We calculated the volume per atom and density of 17 crystals of space group Amm2 with PBE in the unnamed code, and the table summarizes the results.

| crystal | volume per atom (Å³) | density (g/cm³) |
|---|---|---|
| BaTlN | 31.93 | 6.2 |
| Na3MgBiO4 | 14.31 | 4.7 |
| KMg6Si | 25.89 | 1.7 |
| Hf4Cl3 | 21.34 | 9.1 |
| Al3InAs4 | 24.88 | 4.1 |
| Ag9Ru7 | 15.92 | 10.9 |
| SrMg6Si | 25.10 | 2.2 |
| CaMg6V | 23.83 | 2.1 |
| BaNaMg6 | 28.95 | 2.2 |
| AlH5 | 9.22 | 1.0 |
| HfO2 | 11.04 | 10.6 |
| SnBi2O5 | 29.59 | 4.3 |
| Sn2As3 | 32.11 | 4.8 |
| FePt | 13.98 | 14.9 |
| BF | 12.55 | 2.0 |
| Ge2Sb2Se | 34.50 | 4.5 |
| Mg6CuC | 18.06 | 2.5 |

We see no clear trend connecting the density to the volume per atom here. Density here is computed as the mean atomic mass in u divided by the volume per atom in Å³, and then multiplied by 1.6605 to express it in g/cm³. Looking at the volume per atom column, the largest value is 34.50 Å³ for Ge2Sb2Se and the smallest is 9.22 Å³ for AlH5.